**Summary of transverse speed of sound, Drude plasma energy and formation energy across crystals that contain tantalum**

Calculated transverse speed of sound, Drude plasma energy and formation energy for 14 crystals that contain tantalum are tabulated here. Method: PBEsol, program: unnamed code.

```
crystal	transverse speed of sound (km/s)	Drude plasma energy (eV)	formation energy (eV/atom)
TiTaCN (P4/mmm)	4.44	7.60	-1.19
TiTaWC3 (I4mm)	4.27	6.11	-0.56
Ta2Mo2CN (I-4m2)	3.52	4.30	-0.51
TaMoSi (Fmmm)	3.19	4.03	-0.46
TaSiSb (P4/nmm)	3.18	2.59	-0.38
Ta2WN3 (P-62m)	3.12	4.46	-1.02
Ta2Re3 (R-3m)	2.79	6.41	-0.17
Ta2AlRu3 (P4/mmm)	2.62	3.99	-0.52
TaN (wurtzite)	2.36	2.43	-0.88
TaMoC2 (R3m)	2.27	4.66	0.22
Ta2CuRu (Cmmm)	2.27	5.96	-0.08
TiTaW2 (Cmm2)	2.22	5.97	0.00
TaNb (Cmmm)	2.06	8.83	0.00
HfTaCu2 (P-6m2)	1.72	4.54	0.26
```

Of all entries, TiTaCN has the highest transverse speed of sound at 4.44 km/s, while HfTaCu2 has the lowest at 1.72 km/s. The formation energy tends to fall as the transverse speed of sound rises, with some exceptions. TaMoSi and TaN run against this: TaMoSi has the higher transverse speed of sound (3.19 km/s against 2.36 km/s), yet its formation energy is higher, −0.46 eV/atom against −0.88 eV/atom. A further exception: Ta2Mo2CN has the higher transverse speed of sound (3.52 km/s against 3.12 km/s), yet its formation energy is higher than that of Ta2WN3 (−0.51 eV/atom against −1.02 eV/atom). The mean transverse speed of sound is 3.62 km/s among the 4 crystals that contain carbon and 2.55 km/s among the rest. For TaSiSb and Ta2WN3 the transverse speed of sound is close, 3.18 km/s against 3.12 km/s, while the formation energy clearly differs, −0.38 eV/atom against −1.02 eV/atom.